The table below lists 8 crystals that contain lanthanum. For each crystal it gives the Debye temperature and volume per atom. All values were calculated with PBE in GPAW 26.7.0.

| crystal | structure | elastic Debye temperature (K) | volume per atom (Å³) |
|---|---|---|---|
| LaAu3 | P4/mmm | 116.64 | 23.137 |
| LaHg | CsCl type | 138.70 | 30.210 |
| LaMg | CsCl type | 230.33 | 31.267 |
| LaAs | rock salt | 275.96 | 29.739 |
| Li3LaBiP | P3m1 | 282.10 | 21.232 |
| LaP | rock salt | 323.45 | 27.733 |
| La2TiPbO6 | R-3 | 330.46 | 15.391 |
| Li3LaAsP | P3m1 | 400.29 | 18.657 |

There is a tendency in the table. Crystals with a higher Debye temperature generally show a smaller volume per atom. It holds for most crystals, but not necessarily for all. The trend has exceptions, and LaMg and LaAu3 are one example. LaMg has a higher Debye temperature than LaAu3 (230.33 K versus 116.64 K). Still, the volume per atom of LaMg is larger (31.267 Å³ versus 23.137 Å³).